Covered here: 18 films that contain oxygen, each with its electron affinity and mean nearest-neighbour distance as calculated by r2SCAN+rVV10 in the unnamed plane-wave code.

| crystal | crystal structure | film | electron affinity (eV) | mean nearest-neighbour distance (Å) |
|---|---|---|---|---|
| Ba3Sc2O6(101) | I4/mmm | 4.0 Å | 1.25 | 2.165 |
| Ca2PtO4(100) | Pbam | 14.3 Å | 3.78 | 2.097 |
| In2O3(11-20) | R-3c | 11.0 Å | 5.83 | 2.096 |
| Na2GaCoO4(010) | C2/m | 7.3 Å | 3.19 | 1.986 |
| K2Ge2Pb2O7(10-10) | P-3 | 10.0 Å | 2.23 | 1.954 |
| InGaZnO4(11-20) | R3m | 8.4 Å | 4.37 | 1.937 |
| HfTiO4(100) | C2/m | 10.3 Å | 3.51 | 1.936 |
| TaInO4(001) | P2/c | 5.2 Å | 3.81 | 1.904 |
| MgTiO3(0001) | R-3 | 13.9 Å | 1.98 | 1.889 |
| InCuO2(11-20) | P6_3/mmc | 6.7 Å | 4.12 | 1.889 |
| AlInCu2O4(10-10) | P-3m1 | 10.8 Å | 4.23 | 1.880 |
| LiNbO3(11-20) | R3c | 7.7 Å | 4.18 | 1.873 |
| TiGeO4(100) | Cmmm | 9.6 Å | 6.27 | 1.851 |
| BiVO4(100) | P4/nbm | 8.4 Å | 5.60 | 1.827 |
| WO3(100) | P4/ncc | 7.9 Å | 6.50 | 1.765 |
| Mn2As2O7(110) | C2/m | 10.4 Å | 4.19 | 1.758 |
| Y2Si2O7(110) | C2/m | 5.4 Å | 2.07 | 1.728 |
| ZrSiO4(101) | I4_1/a | 12.9 Å | 2.01 | 1.716 |

No clear relation between electron affinity and mean nearest-neighbour distance appears in this table. WO3(100) has the largest electron affinity in the table, at 6.50 eV, and Ba3Sc2O6(101) the smallest, at 1.25 eV.